Here is a table of 14 films that contain germanium with their minimum direct gap, surface energy and electron affinity, all calculated with r2SCAN in VASP 6.6.1.

```
crystal          crystal structure    film  minimum direct gap (eV)  surface energy (J/m²)  electron affinity (eV)
CdCu2GeSe4(100)              I-42m   5.7 Å                      1.0                  0.659                    4.42
Ge6TeSe5(010)                   Cm  11.9 Å                      1.2                  0.305                    4.13
GeSnSb2Te5(010)                 Cm  12.4 Å                      0.7                  0.144                    3.99
CdGeO3(11-20)                 R-3c   7.9 Å                      1.5                  1.035                    5.29
Ge2TeSe(11-20)                 R3m   6.1 Å                      1.0                  0.351                    4.30
GeSnN2(010)                   Ima2   3.8 Å                      1.4                  1.169                    3.95
GeO2(110)                    I-42d   9.0 Å                      2.9                  1.611                    5.61
SiGeO4(100)                   P2_1  13.0 Å                      2.0                  1.530                    5.21
GeSnO4(100)                P-42_1m   4.6 Å                      3.3                  1.020                    5.63
Al2Ga2GeO8(001)               C2/m  22.9 Å                      2.2                  1.615                    4.84
Tl2CdGeTe4(100)              I-42m  12.5 Å                      1.1                  0.180                    4.45
MgGeP2(010)                 Pna2_1  12.2 Å                      1.9                  0.703                    4.02
Ag2HgGeSe4(100)              I-42m   8.8 Å                      0.7                  0.443                    5.17
GeSnSe2(110)                Cmc2_1   4.2 Å                      1.5                  0.126                    4.18
```

Al2Ga2GeO8(001) has the highest surface energy, at 1.615 J/m², while GeSnSe2(110) has the lowest, at 0.126 J/m². On the whole, the minimum direct gap rises along with the surface energy: where the surface energy is higher, the minimum direct gap is usually larger too.

An example that does not fit is CdCu2GeSe4(100) against GeSnSe2(110): 0.659 J/m² against 0.126 J/m² in surface energy, but 1.0 eV against 1.5 eV in minimum direct gap, so the minimum direct gap of CdCu2GeSe4(100) is smaller. CdGeO3(11-20) and GeSnO4(100) have nearly the same surface energy (1.035 J/m² and 1.020 J/m²), but their minimum direct gaps differ clearly, at 1.5 eV and 3.3 eV. The mean surface energy is 1.362 J/m² for the 5 crystals that contain oxygen and 0.453 J/m² for all the others.